Table of density of states near the Fermi level, mean nearest-neighbour distance and work function for films that contain titanium

The 10 films that contain titanium below are listed with their density of states near the Fermi level, mean nearest-neighbour distance and work function, computed by PBE in VASP 6.6.1.

| crystal | crystal structure | film | DOS within 0.2 eV of the Fermi level (states/eV per atom) | mean nearest-neighbour distance (Å) | work function (eV) |
|---|---|---|---|---|---|
| TiMoN2(10-10) | P-3m1 | 5.0 Å | 0.52 | 2.047 | 4.3 |
| TiAl2(001) | I4_1/amd | 6.0 Å | 0.44 | 2.744 | 4.2 |
| Ti2Cu3W(11-20) | – | 8 Å, W at the surface | 1.01 | 2.473 | 4.2 |
| TiNbSi4(110) | F222 | 4.2 Å | 0.76 | 2.502 | 4.1 |
| Ti5Al9Co6(100) | – | 10 Å, Co at the surface | 0.95 | 2.501 | 4.1 |
| ZrTiSi2(100) | – | 8 Å, Ti at the surface | 0.58 | 2.506 | 3.7 |
| HfTiN(010) | Cmmm | 11.3 Å | 0.85 | 2.135 | 3.6 |
| TiTaN(100) | Cmmm | 10.5 Å | 0.82 | 2.087 | 3.5 |
| TiTaNbC3(010) | Imm2 | 4.4 Å | 0.44 | 2.139 | 3.5 |
| TiSi(100) | Pnma | 16.3 Å | 0.53 | 2.472 | 2.9 |

No clear relation between work function and density of states near the Fermi level appears in this table.